### Volume per atom and Fermi velocity of crystals of two elements

Each row is one of 9 crystals of two elements, and the columns give its volume per atom and Fermi velocity as calculated with HSE12s using the unnamed code.

```
crystal               volume per atom (Å³)  mean Fermi velocity (×10⁵ m/s)
TiAl3 (Cu3Au type)                   15.44                             5.9
HgS (rock salt)                      20.86                             4.7
Zn2Si (antifluorite)                 17.36                            10.2
TiNi3 (Cu3Au type)                   11.22                             2.7
TiCu (P4/nmm)                        14.28                             4.5
InMo3 (P4/mmm)                       16.82                             4.1
Ti3In (P4/mmm)                       18.01                             3.8
BaGa2 (P6/mmm)                       29.40                             3.7
NbS (NiAs type)                      15.20                             6.8
```

The highest Fermi velocity in the table belongs to Zn2Si (10.2 ×10⁵ m/s), the lowest to TiNi3 (2.7 ×10⁵ m/s). There is no clear tendency between volume per atom and Fermi velocity among these crystals.